## Calculated minimum direct gaps for crystals of four elements

The table gives calculated values of the minimum direct gaps for 18 crystals of four elements. The calculations were done in FLEUR MaX-R8.1 with PBEsol. For the relaxation of the crystal structures, LDA was used, a different method from the one behind these values. It should be said that the mean atomic mass is taken from the formula and not from the calculations.

```
crystal,structure,minimum direct gap (eV),mean atomic mass (u)
GaB2SbAs2,P3m1,0.160,60
YGaBiN3,P3m1,0.432,68
Al3In3As5P,P3m1,0.592,69
BaCuTeF,P4/nmm,0.791,87
GaBSbP,P3m1,0.871,58
BaCuSeF,P4/nmm,1.296,75
BaCuSF,P4/nmm,1.456,63
ScTaGe2O6,Fm-3m,1.739,47
BaSrTi2O6,Fm-3m,1.857,42
BaSrTi2O6,P4/mmm,1.924,42
TaAlGe2O6,Fm-3m,1.972,45
Ba2HfPbO6,P4/mmm,2.048,76
Ba2ZrPbO6,P4/mmm,2.082,67
Ba2TiSnO6,P4/mmm,2.104,54
ScAlCu2O4,P-3m1,2.129,33
La2ScAlO6,P4/mmm,2.849,45
Ba2ZrHfO6,P4/mmm,3.457,64
RbKIBr,R3m,3.889,83
```

In this table, there is no clear relation between the mean atomic mass and the minimum direct gap. Although the mean atomic mass of YGaBiN3 (68 u) is almost equal to that of Ba2ZrPbO6 (67 u), the minimum direct gap differs clearly: 0.432 eV against 2.082 eV.

Of the crystals in the table, RbKIBr has the largest minimum direct gap, at 3.889 eV, and GaB2SbAs2 has the smallest minimum direct gap, at 0.160 eV. The series BaCuSF 1.456 eV, BaCuSeF 1.296 eV, BaCuTeF 0.791 eV changes only one element, which moves down a group of the periodic table. The minimum direct gap decreases at each step.